The table summarizes LDA results from CP2K for the Fermi velocity and density of states near the Fermi level of 9 crystals of space group C2/m. Note on the columns: the mean atomic mass is derived from the formula, not from the calculations.

| crystal | mean Fermi velocity (×10⁵ m/s) | mean atomic mass (u) | DOS within 0.2 eV of the Fermi level (states/eV per atom) |
|---|---|---|---|
| Al3Cu | 11.28 | 36.12 | 0.32 |
| NaNiO2 | 1.45 | 28.42 | 0.35 |
| InAs | 10.77 | 94.87 | 0.51 |
| Al3Ni | 6.60 | 34.91 | 0.45 |
| ZnAg3 | 12.09 | 97.25 | 0.24 |
| GaInSbAs | 10.52 | 95.31 | 0.37 |
| GaInSbP | 10.65 | 84.32 | 0.37 |
| MnFe3 | 2.95 | 55.62 | 1.62 |
| InSb | 11.65 | 118.29 | 0.51 |

The highest Fermi velocity in the table belongs to ZnAg3 (12.09 ×10⁵ m/s), and the lowest to NaNiO2 (1.45 ×10⁵ m/s). The Fermi velocity and the mean atomic mass tend to rise together, with a higher Fermi velocity generally accompanied by a higher mean atomic mass.

Not every crystal follows this pattern. Compare Al3Cu and GaInSbAs, whose Fermi velocity values are 11.28 ×10⁵ m/s and 10.52 ×10⁵ m/s, respectively. Although the Fermi velocity of Al3Cu is higher, its mean atomic mass (36.12 u) is lower than that of GaInSbAs (95.31 u). Splitting the table helps here: the 4 crystals that contain indium average 10.90 ×10⁵ m/s in Fermi velocity, the remaining ones 6.87 ×10⁵ m/s.